# Calculated minimum direct gaps for crystals that contain cadmium

I ran 7 crystals that contain cadmium through VASP at the AK13 level. The table gives their minimum direct gaps. The structures were relaxed first, with r2SCAN. These calculations used them as they were. I didn't calculate the mean atomic mass. It's taken from the formula of each crystal.

\begin{tabular}{lrrr}
\hline
crystal & structure & mean atomic mass (u) & minimum direct gap (eV) \\
\hline
LiCdAgSiS4 & I-4 & 47.9 & 3.20 \\
CdCuAgSiS4 & I-4 & 55.0 & 1.97 \\
CdAgAuSiS4 & I-4 & 71.7 & 1.94 \\
CdTe & zinc blende & 120.0 & 1.85 \\
CdCu2SiSeS3 & Cm & 55.3 & 1.81 \\
CdCu2SiTe3Se & Cm & 91.2 & 1.04 \\
CdPbO3 & R-3 & 73.5 & 0.69 \\
\hline
\end{tabular}

CdPbO3 has the smallest minimum direct gap here, 0.69 eV. At the other end is LiCdAgSiS4, with 3.20 eV. There is a rough inverse trend. A higher mean atomic mass mostly comes with a smaller minimum direct gap. CdPbO3 and CdTe are a counterexample. With 120.0 u against 73.5 u, CdTe has the higher mean atomic mass. But its minimum direct gap is larger: 1.85 eV, against 0.69 eV for CdPbO3. The 4 crystals that contain sulfur have a mean minimum direct gap of 2.23 eV. The others average 1.19 eV. Calculations like these cannot show that every crystal here can be made. Some of them are only known on paper.